We have now calculated the effective hole mass and band gap for 21 crystals of space group R3, using r2SCAN in GPAW, and the results are collected in the table.

```
crystal      hole mass (mₑ)  band gap (eV)
LaYAl2O6              1.960          4.624
Lu3Al4InO12           1.956          3.914
MgZrCdGeO6            1.937          3.742
MgHfCdGeO6            1.991          3.692
ScInBi2O6             3.211          3.362
Sc2AlBiO6             4.469          3.153
Si5SnC6               0.629          2.754
CsHgAs3O6             0.932          1.958
Si3Sn3N8              1.759          1.958
Zn5CdSe4S2            0.363          1.759
Ag6AsPO6              0.838          1.671
BaTiFe2O6             1.782          1.595
Ag6AsPS6              0.565          1.379
ZnCd5Se4S2            0.305          1.317
Na2TaNbS6             0.973          1.212
ScIn5N6               0.374          0.893
Na2TaNbSe6            0.752          0.879
Ge7C5                 0.280          0.688
Zn2CdO3               0.394          0.620
Si5Ge7                0.166          0.531
Si5Ge2PbC4            0.392          0.344
```

Sc2AlBiO6 comes out on top for effective hole mass with 4.469 mₑ, while Si5Ge7 sits at the bottom with 0.166 mₑ. As a rough rule here, the larger the band gap, the larger the effective hole mass. The trend does not hold for Zn5CdSe4S2 compared with Na2TaNbSe6. With 1.759 eV against 0.879 eV, Zn5CdSe4S2 has the larger band gap, but its effective hole mass of 0.363 mₑ is smaller than that of Na2TaNbSe6, which is 0.752 mₑ. Not every crystal in this list is known to be makeable, and calculations like these cannot tell us. Some exist only on paper.